For 10 crystals of two elements I have put together the formation energy and volume per atom below. None of these numbers are measured. They come from SevenNet-l3i5 calculations run in SevenNet.

| crystal | formation energy (eV/atom) | volume per atom (Å³) |
|---|---|---|
| Al2O3 (R3m) | -2.932 | 9.30 |
| Nb3N5 (Cmcm) | -0.810 | 13.29 |
| Li2P3 (C2/m) | -0.371 | 19.02 |
| WSi2 (I4/mmm) | -0.360 | 13.70 |
| NiP3 (Im-3) | -0.347 | 14.95 |
| CrB4 (Immm) | -0.331 | 7.43 |
| WMo (CsCl type) | -0.039 | 16.04 |
| W3Mo2 (Fmmm) | -0.018 | 16.07 |
| AlPb3 (P-6m2) | 0.131 | 29.08 |
| Ge5C (P2/m) | 0.323 | 19.36 |

There is a tendency for a higher formation energy to go with a larger volume per atom. It is a tendency, not a strict rule. Compare CrB4 with Li2P3: the formation energy is -0.331 eV/atom for CrB4 and -0.371 eV/atom for Li2P3, so CrB4 has the higher formation energy. Even so, its volume per atom of 7.43 Å³ is smaller than the 19.02 Å³ of Li2P3. The formation energy ranges from -2.932 eV/atom for Al2O3 up to 0.323 eV/atom for Ge5C.